### Calculated band gap and mean nearest-neighbour distance: crystals of four elements

For 10 crystals of four elements, we calculated the band gap and mean nearest-neighbour distance with r2SCAN+D3(BJ), using the unnamed code. The results are collected in the table. The mean atomic mass in the table is not a result of the calculations. It follows directly from the chemical formula.

```
crystal      structure  band gap (eV)  mean nearest-neighbour distance (Å)  mean atomic mass (u)
W3MoTe4S4           Pm          0.000                               2.5235                 107.2
BaCdPF          P4/nmm          1.451                               2.6636                  74.9
Zn5CdTe5O         P3m1          0.284                               2.4846                  91.1
ZnCd3Te2Se2       Cmm2          1.032                               2.5900                 102.0
TiW3Te4S4           Pm          0.000                               2.5156                 103.2
Al2GaAsP2         Imm2          1.761                               2.3784                  43.4
Hf4TiTa3Si8       Pmm2          0.000                               2.6136                  95.6
GaAg2BSe4          I-4          1.415                               2.2560                  76.5
PbH9C3Cl        P2_1/m          4.110                               1.2794                  20.6
HfTaTe2Se2          Cm          0.000                               2.6802                 128.8
```

On average, the band gap is 0.263 eV for the 5 crystals that contain tellurium. For the remaining crystals it is 1.747 eV. If you compare the band gap and the mean atomic mass column, you will see that a larger band gap mostly goes with a lower mean atomic mass. Not every pair fits. Take ZnCd3Te2Se2 (band gap 1.032 eV, mean atomic mass 102.0 u) and Zn5CdTe5O (band gap 0.284 eV, mean atomic mass 91.1 u): ZnCd3Te2Se2 has the larger band gap, yet its mean atomic mass is higher.